### Crystals of space group P3m1, calculated minimum direct gap and mean nearest-neighbour distance

Below are the minimum direct gap and mean nearest-neighbour distance of 8 crystals of space group P3m1, as calculated using LDA in CP2K. Unlike the other columns, the mean atomic mass is fixed by the formula and not calculated.

```json
[
  {"crystal": "MgZn3S4", "minimum direct gap (eV)": 2.14, "mean atomic mass (u)": 43.6, "mean nearest-neighbour distance (Å)": 2.3119},
  {"crystal": "GaInTeSe", "minimum direct gap (eV)": 0.28, "mean atomic mass (u)": 97.8, "mean nearest-neighbour distance (Å)": 2.6119},
  {"crystal": "LaAlO3", "minimum direct gap (eV)": 2.64, "mean atomic mass (u)": 42.8, "mean nearest-neighbour distance (Å)": 2.0411},
  {"crystal": "Ga6In2TeSe7", "minimum direct gap (eV)": 0.36, "mean atomic mass (u)": 83.0, "mean nearest-neighbour distance (Å)": 2.4958},
  {"crystal": "ScGaS3", "minimum direct gap (eV)": 1.15, "mean atomic mass (u)": 42.2, "mean nearest-neighbour distance (Å)": 2.3295},
  {"crystal": "Y2GeSb2Te7", "minimum direct gap (eV)": 0.55, "mean atomic mass (u)": 115.6, "mean nearest-neighbour distance (Å)": 2.9641},
  {"crystal": "Mg3Hg3Te5Se", "minimum direct gap (eV)": 0.32, "mean atomic mass (u)": 116.0, "mean nearest-neighbour distance (Å)": 2.7446},
  {"crystal": "Ga3As2P", "minimum direct gap (eV)": 0.73, "mean atomic mass (u)": 65.0, "mean nearest-neighbour distance (Å)": 2.3841}
]
```

The largest minimum direct gap belongs to LaAlO3 (2.64 eV) and the smallest to GaInTeSe (0.28 eV). On the whole, crystals with a larger minimum direct gap have a smaller mean nearest-neighbour distance. Compare Y2GeSb2Te7 with GaInTeSe: minimum direct gap 0.55 eV against 0.28 eV, mean nearest-neighbour distance 2.9641 Å against 2.6119 Å. Here the larger minimum direct gap comes with a larger mean nearest-neighbour distance, contrary to the tendency. For the 4 entries that contain tellurium, the mean minimum direct gap is 0.38 eV. The remaining entries have a mean of 1.67 eV.